**Ionisation energy, band gap and electron affinity: calculated values for films with (10-10) faces**

Below are the ionisation energy, band gap and electron affinity of 6 films with (10-10) faces. Each value was computed with PBEsol+D3(BJ) in GPAW 26.7.0. The crystal structures were relaxed beforehand with r2SCAN.

| crystal | crystal structure | film | ionisation energy (eV) | band gap (eV) | electron affinity (eV) |
|---|---|---|---|---|---|
| HgS(10-10) | wurtzite | 14.4 Å | 5.570 | 0.3 | 5.24 |
| AlGaInAs3(10-10) | P6_3mc | 10.6 Å | 4.878 | 0.8 | 4.05 |
| MgZnSe2(10-10) | R-3m | 5.5 Å | 5.190 | 1.0 | 4.18 |
| ZnSe(10-10) | wurtzite | 13.8 Å | 5.672 | 1.6 | 4.11 |
| AlN(10-10) | P6_3/mmc | 11.4 Å | 4.702 | 1.9 | 2.79 |
| Cs3BrCl2(10-10) | P-3m1 | 8.6 Å | 5.111 | 3.4 | 1.68 |

There is a general tendency for the ionisation energy to be higher where the electron affinity is larger. HgS(10-10) and ZnSe(10-10) run against this tendency. Although the electron affinity of HgS(10-10) is larger, 5.24 eV as against 4.11 eV, its ionisation energy (5.570 eV) is lower than that of ZnSe(10-10) (5.672 eV).